Listed here are the maximum atomic spin moment, density and degree of spin polarisation near the Fermi level of 10 crystals of three elements, as obtained from PBE calculations run in VASP 6.6.1.

```
crystal,max. spin moment of an atom (μB),density (g/cm³),degree of spin polarisation (%)
MgCo4Ge (P-6m2),1.4,7.584,59.63
FeNi2Pt (P2/m),2.9,12.165,67.07
VNiSi (P-62m),0.6,6.194,19.29
Fe4CoNi2 (R-3m),2.8,8.222,72.72
Fe5Pt2Os (Cmmm),2.7,13.740,1.94
Mn6AlGe (P4/mmm),1.8,7.347,31.90
Fe2Ag3Pd3 (P4mm),3.2,9.981,72.03
Zn2CuO3 (Imm2),0.5,5.480,72.02
CoRuSi2 (P2_1),0.7,7.328,16.98
CoCuPt (P6_3/mmc),1.9,13.238,73.56
```

If one sorts the crystals by density, the maximum atomic spin moment mostly increases along with it: a higher density tends to come with a larger maximum atomic spin moment. One exception is Fe5Pt2Os. Its density is higher than that of Fe2Ag3Pd3 (13.740 g/cm³ against 9.981 g/cm³), and still its maximum atomic spin moment, at 2.7 μB, is smaller than that of Fe2Ag3Pd3, at 3.2 μB. Another such case is CoCuPt compared with Fe4CoNi2. The density of CoCuPt, 13.238 g/cm³, is higher than the 8.222 g/cm³ found for Fe4CoNi2, yet the maximum atomic spin moment of CoCuPt (1.9 μB) is smaller than that of Fe4CoNi2 (2.8 μB). The maximum atomic spin moment ranges from 0.5 μB for Zn2CuO3 to 3.2 μB for Fe2Ag3Pd3. PBE usually gives volumes slightly larger than measured, and so densities slightly too low.